The following data cover 11 crystals of space group Cm. Their minimum direct gap and volume per atom were calculated with PBE+D3(BJ), using Quantum ESPRESSO 7.5. Unlike the other values, the mean atomic mass is fixed by the formula and was not calculated. Calculations of this kind do not show whether all of these crystals can be made, and some of them exist only on paper.

```json
[
  {"crystal": "Bi2Sb2Te3Se3", "minimum direct gap (eV)": 0.18, "mean atomic mass (u)": 128.1, "volume per atom (Å³)": 29.7},
  {"crystal": "BiSbSe3", "minimum direct gap (eV)": 0.26, "mean atomic mass (u)": 113.5, "volume per atom (Å³)": 26.7},
  {"crystal": "GaInSe2", "minimum direct gap (eV)": 0.47, "mean atomic mass (u)": 85.6, "volume per atom (Å³)": 24.4},
  {"crystal": "In6TeSe4S", "minimum direct gap (eV)": 0.76, "mean atomic mass (u)": 97.0, "volume per atom (Å³)": 26.3},
  {"crystal": "GaIn3S4", "minimum direct gap (eV)": 0.81, "mean atomic mass (u)": 67.8, "volume per atom (Å³)": 25.0},
  {"crystal": "AlAuBr2Cl2", "minimum direct gap (eV)": 1.32, "mean atomic mass (u)": 75.8, "volume per atom (Å³)": 25.9},
  {"crystal": "GaInSeS", "minimum direct gap (eV)": 1.43, "mean atomic mass (u)": 73.9, "volume per atom (Å³)": 23.1},
  {"crystal": "AlCuBr2Cl2", "minimum direct gap (eV)": 1.55, "mean atomic mass (u)": 53.5, "volume per atom (Å³)": 23.2},
  {"crystal": "AlAgBr2Cl2", "minimum direct gap (eV)": 2.53, "mean atomic mass (u)": 60.9, "volume per atom (Å³)": 24.6},
  {"crystal": "Al2GaBN4", "minimum direct gap (eV)": 2.99, "mean atomic mass (u)": 23.8, "volume per atom (Å³)": 9.5},
  {"crystal": "LiAlBr2Cl2", "minimum direct gap (eV)": 3.26, "mean atomic mass (u)": 44.1, "volume per atom (Å³)": 22.7}
]
```

At 29.7 Å³, the volume per atom of Bi2Sb2Te3Se3 is the largest in the table. The volume per atom of Al2GaBN4, at 9.5 Å³, is the smallest. Crystals with a larger volume per atom tend to have a higher mean atomic mass as well.

Compare GaIn3S4 with GaInSe2: the volume per atom is 25.0 Å³ for GaIn3S4 and 24.4 Å³ for GaInSe2, so larger for GaIn3S4, whereas the mean atomic mass of GaIn3S4, 67.8 u, is lower than that of GaInSe2, 85.6 u. The comparison of AlAgBr2Cl2 with GaInSeS gives a further exception. The volume per atom is 24.6 Å³ for AlAgBr2Cl2 and 23.1 Å³ for GaInSeS, so AlAgBr2Cl2 has the larger volume per atom, yet its mean atomic mass of 60.9 u is lower than the value of 73.9 u for GaInSeS. The series AlCuBr2Cl2 23.2 Å³, AlAgBr2Cl2 24.6 Å³, AlAuBr2Cl2 25.9 Å³, in which one element moves down its group, shows a volume per atom that rises at every step. Of the crystals listed, 4 contain gallium. Their mean volume per atom is 20.5 Å³, compared with 25.6 Å³ for the others.